# The ionisation energy and electron affinity of films that contain sulfur from calculation

For 9 films that contain sulfur, the ionisation energy and electron affinity were computed with CP2K 2026.2 using LDA. The values are collected in the table below. Relaxation of the crystal structures had been carried out with r2SCAN before the present calculations.

| crystal | crystal structure | film | ionisation energy (eV) | electron affinity (eV) |
|---|---|---|---|---|
| V2SiS2N2(11-20) | P-6m2 | 6.0 Å | 5.700 | 5.634 |
| In3BiS6(010) | P2_1/m | 7.7 Å | 6.154 | 5.018 |
| Na3SbS4(001) | I-43m | 17.8 Å | 6.168 | 4.339 |
| MnZnS2(11-20) | P3m1 | 7.7 Å | 5.008 | 4.267 |
| Mg3Se2S(10-10) | P-3m1 | 13.1 Å | 4.589 | 4.005 |
| MgCdS2(11-20) | R3m | 6.1 Å | 6.125 | 3.934 |
| KCrS2(11-20) | R-3m | 7.2 Å | 3.372 | 3.307 |
| LaCuSO(100) | P4/nmm | 5.9 Å | 3.804 | 2.913 |
| CsCrS2(11-20) | R-3m | 7.3 Å | 2.648 | 2.563 |

At the upper end of the electron affinity values stands V2SiS2N2(11-20) with 5.634 eV. The lower end is held by CsCrS2(11-20), with 2.563 eV. The table shows a general tendency for the electron affinity to rise with the ionisation energy, even if individual crystals depart from it. The tendency is not without exceptions. Thus Na3SbS4(001) has a higher ionisation energy than V2SiS2N2(11-20) (6.168 eV against 5.700 eV), yet its electron affinity is smaller: 4.339 eV compared with 5.634 eV.